For 15 crystals of space group I4/mmm that contain arsenic I calculated the formation energy and mean nearest-neighbour distance with PBE, running the calculations in Quantum ESPRESSO. The results are in the table that follows.

| crystal | formation energy (eV/atom) | mean nearest-neighbour distance (Å) |
|---|---|---|
| AsP4 | 0.38 | 2.314 |
| BaYAs | -0.69 | 2.956 |
| Sn4As | 0.09 | 3.150 |
| Bi4As | 0.18 | 3.226 |
| Pb4As | 0.04 | 3.255 |
| KFe2As2 | -0.27 | 2.557 |
| CaFe2As2 | -0.50 | 2.483 |
| BaCaAs | -0.77 | 3.062 |
| BaCo2As2 | -0.58 | 2.549 |
| WAs2 | 0.23 | 2.682 |
| BaMnBiAs | -0.62 | 2.966 |
| BaRu2As2 | -0.67 | 2.652 |
| SrFe2As2 | -0.50 | 2.512 |
| BaSrAs | -0.82 | 3.221 |
| LaPd2As2 | -0.89 | 2.713 |

I find the largest mean nearest-neighbour distance for Pb4As, 3.255 Å, and the smallest for AsP4, 2.314 Å. There is no clear tendency linking the formation energies and the mean nearest-neighbour distances of these crystals.